The table lists the maximum atomic spin moment and density of states near the Fermi level of 7 point defects in crystals that contain iridium, calculated with PBE in Quantum ESPRESSO.

| crystal | crystal structure | defect | max. spin moment of an atom (μB) | DOS within 0.4 eV of the Fermi level (states/eV per atom) |
|---|---|---|---|---|
| Na2IrO3 | C2/m | 25% Bi | 0.5 | 0.4 |
| Ir2P | antifluorite | Mn-doped, cell of 24 atoms | 2.9 | 0.3 |
| Mn2FeIr | Heusler | Ir-on-Fe antisite, cell of 32 atoms | 2.7 | 0.9 |
| Ir | fcc | Fe-doped, cell of 27 atoms | 2.5 | 1.0 |
| CaIrO3 | Cmcm | O vacancy (4-fold site), cell of 29 atoms | 0.3 | 0.5 |
| IrO2 | P4_2/mnm | Fe-doped, cell of 24 atoms | 1.1 | 0.5 |
| Mn3Al3Ir2 | P-6m2 | 16.7% Zn | 3.4 | 0.5 |

The data gave no indication that the density of states near the Fermi level and the maximum atomic spin moment were related. The density of states near the Fermi level ranged from 0.3 states/eV per atom for Mn-doped Ir2P to 1.0 states/eV per atom for Fe-doped Ir.